**Maximum gap near the Fermi level, distance to the site's neighbours and change in volume per atom of point defects in crystals that contain oxygen**

The maximum gap near the Fermi level, distance to the site's neighbours and change in volume per atom shown here were obtained from PBEsol calculations in the unnamed plane-wave code for 11 point defects in crystals that contain oxygen.

```
crystal,crystal structure,defect,max. gap near the Fermi level (eV),mean distance to neighbours (Å),change in volume (%)
MgZn2O3,Pmm2,6.25% Ag,1.07,2.198,1.13
CaV2O6,C2/m,"S-doped, cell of 54 atoms",2.04,2.062,-0.41
ZrTiO4,P2/c,"V-doped, cell of 36 atoms",2.20,1.958,-1.91
HfTiO4,P2/c,25% Bi,1.29,2.184,5.75
GeO2,P3_121,4.17% Se,1.82,2.284,4.57
HfO2,Pca2_1,"Cu-doped, cell of 24 atoms",3.63,2.145,-1.40
Sc2SeO2,I4/mmm,"I-doped, cell of 25 atoms",1.26,3.363,1.97
ZnO,zinc blende,"Se-doped, cell of 32 atoms",0.49,2.339,4.04
LiNbO3,R3c,12.5% Cu,1.51,2.403,0.61
ZnGa2O4,spinel,"Pb-doped, cell of 28 atoms",1.38,2.255,5.08
YGaO3,P6_3cm,"Sn-doped, cell of 30 atoms",2.31,2.120,2.85
```

Cu-doped HfO2 had the largest maximum gap near the Fermi level of all the crystals, 3.63 eV, whereas the maximum gap near the Fermi level of Se-doped ZnO was the smallest, 0.49 eV. When the crystals were compared, those with a larger maximum gap near the Fermi level mostly had a smaller distance to the site's neighbours. LiNbO3 with 12.5% Cu and MgZn2O3 with 6.25% Ag went against this. With 1.51 eV, LiNbO3 with 12.5% Cu had a larger maximum gap near the Fermi level than MgZn2O3 with 6.25% Ag, which had 1.07 eV. Even so, the distance to the site's neighbours of LiNbO3 with 12.5% Cu, 2.403 Å, was larger than that of MgZn2O3 with 6.25% Ag, 2.198 Å. The 3 crystals that contain zinc had a mean maximum gap near the Fermi level of 0.98 eV, while the mean for the remaining crystals was 2.01 eV.